This entry collects the volume per atom and Poisson's ratio of 10 crystals that contain scandium. All values come from PET-OMat-S calculations run in UPET.

```
crystal,volume per atom (Å³),Poisson's ratio
Sc2Al3InN6 (C2/m),10.9,0.1967
ScVAs2 (R-3m),18.2,0.2932
ScGaAu (P6_3mc),18.7,0.3150
Sc3Al3In2N8 (Pm),13.3,0.3142
YSc2Al3N6 (Cm),10.7,0.2463
KLi6Sc (R-3m),27.7,0.3081
YSc6N7 (R-3m),12.0,0.1950
ScZr3N (Cmcm),19.3,0.2749
ScZnAsSe (R3m),26.4,0.3883
YSc8AlGa2N12 (C2/m),11.3,0.2182
```

Crystals with a higher Poisson's ratio tend to have a larger volume per atom as well, though the trend is not strict. Compare Sc3Al3In2N8 with ScZr3N. The former has the higher Poisson's ratio, 0.3142 against 0.2749, but its volume per atom is smaller, 13.3 Å³ against 19.3 Å³. Of the crystals in the table, ScZnAsSe has the highest Poisson's ratio, at 0.3883, and YSc6N7 has the lowest, at 0.1950.